We report here the minimum optical phonon frequency, density and maximum zone-centre phonon frequency without LO shift of 9 crystals that contain selenium, as calculated at the rVV10 level in the unnamed code. The mean atomic mass is not a calculated quantity but follows directly from the chemical formula.

```
crystal            mean atomic mass (u)  min. optical phonon at Γ (cm⁻¹)  density (g/cm³)  max. phonon at Γ, no LO shift (cm⁻¹)
GeBiSbSe4 (R3m)                  102.75                            37.10              6.1                                194.04
Ge3SnTeSe3 (Pm)                   87.64                            18.93              5.3                                197.96
ZnGeSe2 (P4mm)                    73.99                           -40.72              4.9                                199.09
InSe (P6_3/mmc)                   96.90                            16.53              5.2                                211.29
In2Se3 (Cmc2_1)                   93.31                            28.13              5.4                                216.60
WSe2 (Pmn2_1)                    113.93                            13.05              8.6                                281.27
MoTeSe (Pmn2_1)                  100.84                            15.83              6.7                                295.12
ZrSeS (P2/m)                      67.42                            62.86              4.5                                300.02
ZrPt3Se4S4 (P2/m)                 93.38                          -108.97              7.2                                322.89
```

- Values of the density range from 4.5 g/cm³ for ZrSeS to 8.6 g/cm³ for WSe2.
- In general, the density tends to be higher where the mean atomic mass is higher.
- This tendency is not without exceptions. GeBiSbSe4 has a higher mean atomic mass than ZrPt3Se4S4 (102.75 u against 93.38 u), yet its density is lower (6.1 g/cm³ against 7.2 g/cm³).
- Its heavier atoms notwithstanding, GeBiSbSe4 is less dense than ZrPt3Se4S4. This follows from the greater room each atom occupies in GeBiSbSe4: 27.806 Å³, against 21.670 Å³.

Where a phonon frequency appears as negative in the table, it corresponds to an imaginary frequency. Such modes imply that the structure, as given, is not stable.